The substitution energy and change in volume per atom of boron-doped crystals

The following table holds results for 13 boron-doped crystals, namely their substitution energy and change in volume per atom. These were computed with PBE in the unnamed plane-wave code.

| crystal | crystal structure | defect | substitution energy (eV) | change in volume (%) |
|---|---|---|---|---|
| GeSn2C | Cm | B-doped, cell of 36 atoms | 0.2 | −3.974 |
| Si8GeC7 | Pm | B-doped, cell of 32 atoms | 0.7 | −2.323 |
| Si2GeSn | R3m | B-doped, cell of 28 atoms | 0.7 | −3.242 |
| Si | diamond | B-doped, cell of 54 atoms | 0.9 | −1.669 |
| Si7Ge6Sn | R3m | B-doped, cell of 42 atoms | 0.9 | −2.123 |
| Zr4HfC2N3 | Cm | B-doped, cell of 30 atoms | 0.9 | 0.745 |
| Ge15Sn | Cm | B-doped, cell of 32 atoms | 0.9 | −3.465 |
| Ge | diamond | B-doped, cell of 54 atoms | 1.0 | −2.412 |
| SiGe4Sn3 | P-43m | B-doped, cell of 32 atoms | 1.1 | −4.705 |
| Si4GeC3 | P-43m | B-doped, cell of 64 atoms | 1.5 | −1.205 |
| TiTaAl8 | P2/m | B-doped, cell of 40 atoms | 1.5 | −0.510 |
| VSiC2 | P3m1 | B-doped, cell of 32 atoms | 1.8 | −2.218 |
| Mn3O4 | I4_1/amd | B-doped, cell of 28 atoms | 4.5 | −3.409 |

For these crystals, the substitution energy does not follow the change in volume per atom in any clear way. At 0.745 %, the change in volume per atom of B-doped Zr4HfC2N3 is the largest in this set, while B-doped SiGe4Sn3 has the smallest change in volume per atom, −4.705 %.

Defect energies in this workflow are for neutral defects, where atoms are exchanged with the pure elements.